A table of maximum gap near the Fermi level and maximum atomic spin moment for point defects in crystals that contain sulfur

Here, 13 point defects in crystals that contain sulfur are listed with their maximum gap near the Fermi level and maximum atomic spin moment. Each value was computed with PBEsol in VASP.

| crystal | crystal structure | defect | max. gap near the Fermi level (eV) | max. spin moment of an atom (μB) |
|---|---|---|---|---|
| LiPt2S3 | R-3m | 25% Co | 0.224 | 0.94 |
| CrCuSnS4 | Imma | Hf-doped, cell of 28 atoms | 0.347 | 2.62 |
| CdS | wurtzite | Sb-doped, cell of 36 atoms | 0.478 | 0.21 |
| Ge2Se3S | C2 | V-doped, cell of 36 atoms | 0.564 | 0.85 |
| InBiS3 | – | Ge-doped, sheet, cell of 35 atoms | 0.631 | 0.21 |
| Ga2SeS | – | Ga-on-Se antisite, sheet, cell of 32 atoms | 0.640 | 0.17 |
| K3Na3B2S6 | P-1 | B-on-S antisite (site 1 of 3), cell of 28 atoms | 0.658 | 0.18 |
| HfSeS | – | 8.33% P, sheet | 0.690 | 0.07 |
| InPS4 | C2 | 12.5% As, +0.75% biaxial strain in the (100) plane | 1.070 | 0.34 |
| SrB4S7 | Pmn2_1 | 7.14% As | 1.154 | 0.34 |
| In4Se3S | – | 6.25% Cd, sheet | 1.186 | 0.12 |
| MoS2 | – | 7.14% P, sheet | 1.605 | 0.11 |
| CsLaS2 | R-3m | Cd-doped, cell of 28 atoms | 2.218 | 0.08 |

The maximum atomic spin moment ranges from 0.07 μB for HfSeS with 8.33% P to 2.62 μB for Hf-doped CrCuSnS4. When the maximum atomic spin moment is larger, the maximum gap near the Fermi level is usually smaller. One exception can be seen when SrB4S7 with 7.14% As is compared with the Ga-on-Se antisite in Ga2SeS. SrB4S7 with 7.14% As has the larger maximum atomic spin moment, 0.34 μB against 0.17 μB. But its maximum gap near the Fermi level is larger, 1.154 eV against 0.640 eV. The tendency also fails for In4Se3S with 6.25% Cd and HfSeS with 8.33% P. In4Se3S with 6.25% Cd has a maximum atomic spin moment of 0.12 μB, while HfSeS with 8.33% P has 0.07 μB. So In4Se3S with 6.25% Cd has the larger maximum atomic spin moment. Its maximum gap near the Fermi level is larger, though, with 1.186 eV against 0.690 eV for HfSeS with 8.33% P.